### Memo on defect formation energy, maximum shift of a host atom and outward shift of the neighbours of nickel vacancies

This memo covers 15 nickel vacancies. For each one the table gives the defect formation energy, maximum shift of a host atom and outward shift of the neighbours, calculated with SevenNet-l3i5 in SevenNet.

| crystal | crystal structure | defect | defect formation energy (eV) | max. shift of a host atom (Å) | mean outward shift of neighbours (Å) |
|---|---|---|---|---|---|
| LaNi2Ge2 | I4/mmm | Ni vacancy, cell of 24 atoms | 0.75 | 0.158 | −0.14 |
| Ni3PtSi4 | Pm | Ni vacancy (site 3 of 3), cell of 31 atoms | 1.49 | 0.089 | −0.02 |
| NiTe2 | Pa-3 | Ni vacancy, cell of 23 atoms | 0.04 | 0.079 | 0.06 |
| CoNiSi4 | R-3m | Ni vacancy, cell of 23 atoms | 1.57 | 0.096 | −0.08 |
| ZrNi2 | cubic Laves | Ni vacancy, cell of 23 atoms | 1.92 | 0.058 | −0.05 |
| Ni2P | P-62m | Ni vacancy (4-fold site), cell of 26 atoms | 0.68 | 0.148 | −0.08 |
| CoNi3Si8 | Pmmm | Ni vacancy (site 1 of 2), cell of 23 atoms | 1.43 | 0.139 | −0.12 |
| NiPt3 | Cu3Au type | Ni vacancy, cell of 31 atoms | 0.53 | 0.012 | −0.01 |
| CoNi4Si10 | Immm | Ni vacancy (site 1 of 2), cell of 29 atoms | 1.41 | 0.137 | −0.13 |
| Co2NiS4 | spinel | Ni vacancy, cell of 27 atoms | 1.60 | 0.034 | 0.01 |
| Ni3Sn | P6_3/mmc | Ni vacancy, cell of 23 atoms | 0.44 | 0.088 | −0.01 |
| NiBi | NiAs type | Ni vacancy, cell of 31 atoms | 0.17 | 0.054 | −0.02 |
| ZnNi | P4/mmm | Ni vacancy, cell of 31 atoms | 0.76 | 0.077 | −0.01 |
| Fe2Ni3Pt3 | P-4m2 | Ni vacancy (next to 4 Fe, 4 Ni and 4 Pt), cell of 31 atoms | 1.48 | 0.058 | −0.02 |
| Zn2NiCu | Pmmm | Ni vacancy, cell of 31 atoms | 0.76 | 0.065 | −0.01 |

No crystal in the table exceeds the Ni vacancy in NiTe2 in outward shift of the neighbours (0.06 Å), and none falls below the Ni vacancy in LaNi2Ge2 (−0.14 Å). The data show an inverse link between outward shift of the neighbours and maximum shift of a host atom, although some crystals may not follow it. I find that the Ni vacancy in NiTe2 and the Ni vacancy in NiBi break the tendency. The Ni vacancy in NiTe2 has the larger outward shift of the neighbours (0.06 Å to −0.02 Å), while its maximum shift of a host atom, 0.079 Å, is larger than that of the Ni vacancy in NiBi, 0.054 Å. The Ni vacancy in Ni3Sn and the Ni vacancy in ZrNi2 are a second exception: the Ni vacancy in Ni3Sn has the larger outward shift of the neighbours (−0.01 Å against −0.05 Å), yet its maximum shift of a host atom of 0.088 Å is larger than the 0.058 Å of the Ni vacancy in ZrNi2. The 4 crystals that contain silicon have a mean outward shift of the neighbours of −0.09 Å. For the others the mean is −0.03 Å. The defect energies apply to neutral defects and to atoms exchanged with the pure elements.